**Calculated densities of crystals that contain sulfur**

I calculated the densities of 9 crystals that contain sulfur with r2SCAN+rVV10, using VASP 6.6.1, and put the results in the table below. The mean atomic mass column comes straight from the chemical formula, not from the calculations.

| crystal | structure | mean atomic mass (u) | density (g/cm³) |
|---|---|---|---|
| EuS | rock salt | 92.0 | 6.196 |
| HfS2 | CdI2 type | 80.9 | 6.033 |
| MoS2 | fluorite | 53.4 | 5.305 |
| SnS | Pnma | 75.4 | 5.084 |
| LaAlS3 | cubic perovskite | 52.4 | 4.331 |
| MgPbS3 | cubic perovskite | 65.5 | 4.132 |
| Mg2CdS3 | Immm | 42.9 | 3.864 |
| MgS | rock salt | 28.2 | 2.693 |
| K3SI | Pm-3m | 55.3 | 2.196 |

I get the highest density for EuS, 6.196 g/cm³, and the lowest density for K3SI, 2.196 g/cm³. I see a tendency for a higher density to come with a higher mean atomic mass, with a few entries that don't follow it. It doesn't hold for every pair. For MoS2 I get a density of 5.305 g/cm³ and a mean atomic mass of 53.4 u, for MgPbS3 a density of 4.132 g/cm³ and a mean atomic mass of 65.5 u, so MoS2 has the higher density but its mean atomic mass is lower. Although its atoms are heavier, MgPbS3 is the less dense of the two because they take up more room: 26.34 Å³ per atom against 16.70 Å³ for MoS2. I also see this with LaAlS3 compared to K3SI. The density of LaAlS3 is higher, 4.331 g/cm³ against 2.196 g/cm³, while its mean atomic mass is lower, 52.4 u against 55.3 u. The volume per atom explains it. For K3SI it is 41.78 Å³, compared with 20.09 Å³ for LaAlS3, and that more than makes up for the heavier atoms of K3SI. I get a mean density of 3.563 g/cm³ for the 3 crystals that contain magnesium and 4.857 g/cm³ for all others.